Below are the density, lattice parameter a and elastic constant C12 of 8 crystals with the Heusler structure. The values come from PET-OMAD-S calculations done in UPET, not from measurement.

\begin{tabular}{lrrr}
\hline
crystal & density (g/cm³) & a (Å) & C12 (GPa) \\
\hline
Ta2ZnMo & 13.499 & 6.36 & 196 \\
HfAlAu2 & 14.253 & 6.54 & 139 \\
TiTaNb2 & 9.986 & 6.51 & 124 \\
TiAlCu2 & 6.346 & 5.96 & 119 \\
HfAlCu2 & 9.554 & 6.14 & 116 \\
ZrAlCu2 & 6.938 & 6.17 & 110 \\
LiIn2Pd & 8.239 & 6.51 & 73 \\
LaMgAg2 & 6.745 & 7.20 & 46 \\
\hline
\end{tabular}

In most cases, the crystal with the higher density also has the higher elastic constant C12. Against the tendency, the elastic constant C12 of LiIn2Pd is lower than that of TiAlCu2 (73 GPa against 119 GPa), even though LiIn2Pd has the higher density (8.239 g/cm³ against 6.346 g/cm³). The elastic constant C12 ranges from 46 GPa for LaMgAg2 to 196 GPa for Ta2ZnMo.